## Computed distance to the site's neighbours and density of states near the Fermi level of point defects in crystals that contain vanadium

For this part of the report, 12 point defects in crystals that contain vanadium were calculated with PBE in VASP 6.6.1, and their distance to the site's neighbours and density of states near the Fermi level are given in the table.

| crystal | crystal structure | defect | mean distance to neighbours (Å) | DOS within 0.4 eV of the Fermi level (states/eV per atom) |
|---|---|---|---|---|
| VCo2Sn | Heusler | Mn-doped, cell of 32 atoms | 2.6323 | 0.8 |
| Ti2NbVSi8 | Pmm2 | 12.5% Ge | 2.6503 | 0.5 |
| ScVC2 | R-3m | 14.3% Ti | 2.2013 | 0.3 |
| VSiC2 | P3m1 | 5.56% P | 2.2842 | 0.5 |
| VWC2 | Pmm2 | 12.5% B | 2.2066 | 0.7 |
| V2B3 | Cmcm | 8.33% C | 1.6667 | 0.4 |
| V2MnFe | P4/mmm | 25% Cr | 2.4864 | 0.8 |
| VMo3N4 | P-3m1 | Ti-doped, cell of 32 atoms | 2.1391 | 0.4 |
| NbVCN | R3m | 14.3% Sb | 2.2000 | 0.5 |
| ScV2BrN2 | P-6m2 | Se-doped, cell of 24 atoms | 2.3266 | 0.7 |
| TaVC2 | R-3m | 25% Hf | 2.2397 | 0.4 |
| V6FeNi | Pm-3 | Ga-doped, cell of 32 atoms | 2.6614 | 1.1 |

At the top end, the distance to the site's neighbours of Ga-doped V6FeNi was 2.6614 Å. At the bottom end was V2B3 with 8.33% C, with a distance to the site's neighbours of 1.6667 Å. Crystals with a larger distance to the site's neighbours tended to have a higher density of states near the Fermi level as well. An exception to this was TaVC2 with 25% Hf: its distance to the site's neighbours (2.2397 Å) was larger than that of NbVCN with 14.3% Sb (2.2000 Å), but its density of states near the Fermi level (0.4 states/eV per atom) was lower than that of NbVCN with 14.3% Sb (0.5 states/eV per atom).